Volumes per atom for a set of crystals that contain tungsten

Below are the volumes per atom of 14 crystals that contain tungsten. They come from PBE calculations in VASP 6.6.1. The mean atomic mass comes from the chemical formula, not from the calculations.

| crystal | volume per atom (Å³) | mean atomic mass (u) |
|---|---|---|
| WB3 (I4/mmm) | 8.7 | 54 |
| W3B5 (Im-3m) | 10.2 | 76 |
| TiW3C4 (Pm-3m) | 10.3 | 81 |
| Cu2W (P4/mmm) | 14.5 | 104 |
| Ta3WN2 (P6/mmm) | 15.5 | 126 |
| ReW (CsCl type) | 15.6 | 185 |
| W3Ge (Cu3Au type) | 15.8 | 156 |
| WGe (R-3m) | 15.8 | 128 |
| TiW2 (P6_3/mmc) | 16.6 | 139 |
| Ti4W (P-3m1) | 17.0 | 75 |
| WTeS4 (F-43m) | 17.2 | 73 |
| Zr2WGe2 (P-3m1) | 19.8 | 102 |
| Nb3W (ReO3 type) | 29.8 | 116 |
| WCl5 (P1) | 32.7 | 60 |

The volume per atom ranges from 8.7 Å³ for WB3 to 32.7 Å³ for WCl5. Here, knowing the volume per atom says little about the mean atomic mass. The volume per atom of Ta3WN2 (15.5 Å³) is close to that of ReW (15.6 Å³). The mean atomic mass, however, is 126 u for Ta3WN2 and 185 u for ReW.

Volumes from PBE tend to be slightly too large, so densities come out slightly too low.